### Net spin moment per atom and density of states near the Fermi level of films with (001) faces

The table we put together listed the net spin moment per atom and density of states near the Fermi level of 14 films with (001) faces, all calculated with LDA in SIESTA 5.4.2. We did not relax the structures in these runs. That had been done beforehand with PBEsol.

```
crystal        crystal structure                    film  net moment per atom (μB)  DOS within 0.2 eV of the Fermi level (states/eV per atom)
FeCo(001)                   Imma                  11.9 Å                      2.17                                                        0.8
CoRuSiGe(001)               P2_1                  14.1 Å                      0.12                                                        0.8
SrNiO2(001)                 Cmcm                   3.7 Å                      0.25                                                        0.9
MnFe2(001)                  Fmmm                  11.9 Å                      1.68                                                        1.3
CoRh2Ru(001)                   –  8 Å, Ru at the surface                      0.32                                                        1.6
MnSi(001)                  P2_13                   8.9 Å                      0.73                                                        0.7
NiPd(001)                   C2/m                  17.3 Å                      0.52                                                        1.6
MnAlGe(001)               P4/nmm                  17.5 Å                      0.63                                                        0.7
NiCu(001)                   C2/m                  11.5 Å                      0.09                                                        1.2
MnFe2Ni3(001)               P2/m                  12.2 Å                      1.55                                                        1.2
MnGaFeAs(001)               P2_1                  14.0 Å                      0.91                                                        0.9
Fe2Si(001)                I4/mmm                   4.4 Å                      1.31                                                        1.2
MnSe2(001)                  Pa-3                   8.7 Å                      0.74                                                        0.7
CoRh(001)                   C2/m                  15.8 Å                      1.03                                                        1.6
```

Of all the crystals, FeCo(001) had the largest net spin moment per atom, 2.17 μB, and NiCu(001) had the smallest net spin moment per atom, 0.09 μB. Here net spin moment per atom did not follow density of states near the Fermi level in either direction in any clear way. Averaged over the 5 crystals that contain iron, the net spin moment per atom came to 1.52 μB, and over the rest to 0.49 μB.